### The effective hole mass and volume per atom of crystals of space group Cm that contain oxygen

The table lists the effective hole mass and volume per atom of 8 crystals of space group Cm that contain oxygen. All values were calculated with PW91 in SIESTA 5.4.2.

| crystal | hole mass (mₑ) | volume per atom (Å³) |
|---|---|---|
| ScAl3O6 | 4.28 | 10.55 |
| MgZn3Cd2O6 | 0.44 | 13.69 |
| Zn3CdO4 | 0.30 | 13.43 |
| Li4SiGeO6 | 2.70 | 10.65 |
| Al2GaInO6 | 2.71 | 11.22 |
| MgZn3O4 | 0.69 | 12.34 |
| Mg6ZnCdO8 | 1.11 | 12.93 |
| BaPb3S2O10 | 2.67 | 17.14 |

BaPb3S2O10 has the largest volume per atom in the table, at 17.14 Å³. ScAl3O6 has the smallest, at 10.55 Å³. The volume per atom tends to fall as the effective hole mass rises. It is mostly smaller where the effective hole mass is larger. BaPb3S2O10 and Zn3CdO4 break the tendency. With 2.67 mₑ, the effective hole mass of BaPb3S2O10 is larger than the 0.30 mₑ of Zn3CdO4. Its volume per atom, 17.14 Å³, is larger than the 13.43 Å³ of Zn3CdO4.